Below are the change in volume per atom, substitution energy and distance to the site's neighbours of 9 aluminium-doped crystals. The values come from PET-OMat-S calculations done in UPET 0.3.1, not from measurement.

```
crystal     crystal structure                      defect  change in volume (%)  substitution energy (eV)  mean distance to neighbours (Å)
Zn2CdS3                  P3m1  Al-doped, cell of 36 atoms                   0.3                      0.12                           2.3166
Si5Ge                    C2/m  Al-doped, cell of 24 atoms                   0.8                      0.59                           2.4284
Cd3HgSe2S2                 Pm  Al-doped, cell of 32 atoms                  -1.2                     -1.58                           2.3541
ZnCdO2                  P-4m2  Al-doped, cell of 32 atoms                  -2.6                     -4.24                           1.8207
WSi2                   I4/mmm  Al-doped, cell of 27 atoms                   0.6                      0.14                           2.6544
ZnS                    P6_3mc  Al-doped, cell of 36 atoms                   0.0                      0.16                           2.2973
HfSi2                    Cmcm  Al-doped, cell of 30 atoms                   0.3                      0.16                           2.7383
InBP2                     R3m  Al-doped, cell of 28 atoms                  -1.8                     -1.45                           2.3258
CaSi2                    R-3m  Al-doped, cell of 24 atoms                   1.2                      0.28                           2.4170
```

As a rule, the change in volume per atom tends to be larger where the substitution energy is higher. An example that does not fit is Al-doped ZnS, whose substitution energy (0.16 eV) is higher than that of Al-doped Zn2CdS3 (0.12 eV), although its change in volume per atom (0.0 %) is smaller than that of Al-doped Zn2CdS3 (0.3 %). Of all entries, Al-doped Si5Ge has the highest substitution energy (0.59 eV), while Al-doped ZnCdO2 has the lowest (-4.24 eV).

The defect energies are given for neutral defects, with atoms exchanged with the pure elements.